### Crystals that contain scandium compared by formation energy and refractive index

Calculations with PBEsol in the unnamed code give the formation energy and refractive index shown here. The set holds 8 crystals that contain scandium.

```
crystal     structure  formation energy (eV/atom)  long-wavelength refractive index
ScSbO3            R3m                      -2.426                              2.21
Sc2O3            C2/m                      -3.565                              2.16
Sc2Al2InN5       C2/m                      -1.214                              2.81
YSc2Ga2N5        R-3m                      -1.187                              3.07
ScAgSe2         I-42d                      -0.925                              2.75
Y7ScO12            Pm                      -3.534                              2.22
ScTlS2       P6_3/mmc                      -1.418                              3.06
Sc2Si2O7       P2_1/m                      -3.182                              1.95
```

ScAgSe2 has the highest formation energy in the table, at -0.925 eV/atom. Sc2O3 has the lowest formation energy, at -3.565 eV/atom. There is a tendency here. Crystals with a higher refractive index mostly show a higher formation energy too. One exception is ScTlS2 compared with ScAgSe2. The refractive index of ScTlS2 is higher (3.06 against 2.75). Its formation energy, -1.418 eV/atom, is still lower than the -0.925 eV/atom of ScAgSe2. By refractive index, ScSbO3 and Y7ScO12 are almost equal (2.21 and 2.22). By formation energy, they are not: -2.426 eV/atom against -3.534 eV/atom. A mean formation energy of -3.177 eV/atom holds for the 4 crystals that contain oxygen. The remaining crystals average -1.186 eV/atom.